### Properties of crystals of space group F-43m: elastic constant C12, Grüneisen parameter and linear thermal expansion coefficient at 300 K

This table contains elastic constant C12, Grüneisen parameter and linear thermal expansion coefficient at 300 K of 9 crystals of space group F-43m, computed at the PBEsol level with VASP 6.6.1.

```
crystal   C12 (GPa)  Grüneisen parameter at 300 K  linear thermal expansion at 300 K (×10⁻⁶/K)
Li2GaPd          68                          1.56                                           18
LiZnPtSn        103                          2.07                                           16
TaRuWMo         205                          2.03                                            6
TaRuW2          216                          2.01                                            6
Be5Pd            54                          1.53                                           11
Li2AlPd          64                          1.45                                           17
AlNiCu2         165                          2.05                                           14
Li2AgGe          52                          1.63                                           23
Li2ZnGe          39                          1.51                                           24
```

Where the linear thermal expansion coefficient at 300 K is larger, the elastic constant C12 is usually lower. Not all crystals follow this pattern. For Li2GaPd, the linear thermal expansion coefficient at 300 K is 18 ×10⁻⁶/K and thus larger than the 11 ×10⁻⁶/K of Be5Pd, while the elastic constant C12 of Li2GaPd (68 GPa) is higher than that of Be5Pd (54 GPa). The mean elastic constant C12 is 65 GPa for the 5 crystals that contain lithium and 160 GPa for all others. At the top of the range in elastic constant C12 stands TaRuW2 with 216 GPa. At the bottom stands Li2ZnGe with 39 GPa.